### Results for single layers: ionisation energy and band gap

Calculations with PBEsol in Quantum ESPRESSO provided the ionisation energy and band gap of 16 single layers, which are listed in the table below.

```
crystal	ionisation energy (eV)	band gap (eV)
CaCl2	8.2	5.7
CaMg2Br6	7.4	4.6
AlB2N3	5.5	3.9
YBiCl2O2	7.0	3.7
Al2BN3	5.4	3.3
ZnS	6.1	2.6
ZnHgBr4	6.7	1.9
Al3GaTe2SeS	5.6	1.7
BiAsS3	5.9	1.3
GeSnSe2	4.4	1.0
ZrHf2SeS5	6.2	1.0
CdS	5.2	0.8
BiSb3Te2Se2S2	5.2	0.6
Hf4TiSnS12	6.3	0.5
FePS3	4.9	0.0
WSeC	4.3	0.0
```

With 8.2 eV, the ionisation energy of CaCl2 is the highest in the table. That of WSeC, 4.3 eV, is the lowest. In general, a larger band gap goes with a higher ionisation energy, although the trend is not strict. The comparison of Al2BN3 with Hf4TiSnS12 departs from the trend: the band gap is 3.3 eV for Al2BN3 and 0.5 eV for Hf4TiSnS12, but the ionisation energy is 5.4 eV and 6.3 eV, so Al2BN3 has the lower value.